The band gap and mean nearest-neighbour distance of 8 crystals of three elements appear in the table that follows. They come from calculations with LDA, carried out in VASP. The mean atomic mass is simply worked out from the formula, and so stands apart from the calculated values. Band gaps obtained with LDA tend to be smaller than the measured gaps.

```
crystal,structure,band gap (eV),mean atomic mass (u),mean nearest-neighbour distance (Å)
LiGa2Pt,Heusler,0.0,85,2.613
ZnPbF4,Cmmm,3.2,58,2.066
ZrSiO4,P-4m2,2.0,31,1.881
ScIn5N6,P31m,0.8,59,2.112
NiAuSn4,P4/mmm,0.0,122,2.724
ScAlN2,Cm,1.2,25,1.980
NaNO3,R-3c,3.0,17,1.464
ZrInNi2,P6_3/mmc,0.0,81,2.544
```

The band gap and the mean nearest-neighbour distance broadly move in opposite directions: the crystals with a larger band gap are, for the most part, those with a smaller mean nearest-neighbour distance. Compare ZnPbF4 with ZrSiO4. The band gap of ZnPbF4 is larger (3.2 eV against 2.0 eV), while its mean nearest-neighbour distance is larger (2.066 Å against 1.881 Å).